Below, 6 crystals that contain mercury are listed together with their Debye temperature, elastic constant C13 and density of states near the Fermi level, which were obtained from PBEsol calculations in the unnamed code. It is not shown by calculations of this kind whether all of these crystals can be made, and some of them exist only on paper.

| crystal | structure | elastic Debye temperature (K) | C13 (GPa) | DOS within 0.2 eV of the Fermi level (states/eV per atom) |
|---|---|---|---|---|
| Y4GaAgHg2 | R-3m | 220.15 | 48 | 1.0 |
| Y4CdAgHg2 | R-3m | 217.38 | 44 | 0.9 |
| Y4InAgHg2 | R-3m | 208.08 | 45 | 1.0 |
| Hg2SnS3 | P-3m1 | 199.56 | 60 | 0.2 |
| ThHg2 | P6_3/mmc | 187.93 | 62 | 0.5 |
| HgPbSeS | P4/mmm | 186.79 | 36 | 0.2 |

A tendency is seen for the density of states near the Fermi level to rise with the Debye temperature: a higher Debye temperature mostly goes with a higher density of states near the Fermi level. This tendency is not followed by Y4CdAgHg2 and Y4InAgHg2. Although Y4CdAgHg2 has the higher Debye temperature (217.38 K, compared with 208.08 K for Y4InAgHg2), its density of states near the Fermi level of 0.9 states/eV per atom is lower than the 1.0 states/eV per atom of Y4InAgHg2.